### Calculated minimum direct gaps for crystals that contain arsenic

This table holds calculated minimum direct gaps for 16 crystals that contain arsenic. The calculations used HSEsol and were run in VASP. The crystal structures used here had been relaxed beforehand with r2SCAN. The mean atomic mass column is derived from the formulas, not from the calculations.

| crystal | structure | mean atomic mass (u) | minimum direct gap (eV) |
|---|---|---|---|
| Al5SbAs2P2 | R3m | 46.85 | 1.4 |
| GaIn2As3 | Imm2 | 87.35 | 0.5 |
| Ga5SbAs2P2 | R3m | 68.22 | 0.5 |
| AlAs | zinc blende | 50.95 | 2.8 |
| CoAsS | Pmn2_1 | 55.30 | 1.7 |
| AlIn2As3 | I-4m2 | 80.23 | 1.0 |
| In2AsP | R3m | 83.88 | 0.7 |
| NaBeAs | P6_3/mmc | 35.64 | 2.1 |
| KSnAs | P6_3mc | 77.58 | 0.8 |
| AlGaSbAs | Pmm2 | 73.35 | 0.9 |
| Ga6AsP5 | Cm | 54.01 | 2.2 |
| Ga5As3P2 | Imm2 | 63.53 | 1.8 |
| InAs | wurtzite | 94.87 | 0.3 |
| GaIn5As3P3 | P3m1 | 80.13 | 0.7 |
| GaIn2AsP2 | Cc | 72.71 | 1.2 |
| B5SbAs2P2 | R3m | 38.76 | 2.5 |

At the top of the minimum direct gap range is AlAs with 2.8 eV, and at the bottom is InAs with 0.3 eV. The mean atomic mass and the minimum direct gap tend to move in opposite directions in this set. An exception to this is AlIn2As3. Its mean atomic mass (80.23 u) is higher than that of Ga5SbAs2P2 (68.22 u), yet its minimum direct gap (1.0 eV) is larger than the 0.5 eV of Ga5SbAs2P2. I found a further exception in AlAs and NaBeAs. The mean atomic mass of AlAs is higher (50.95 u versus 35.64 u for NaBeAs), but its minimum direct gap is larger than that of NaBeAs (2.8 eV versus 2.1 eV).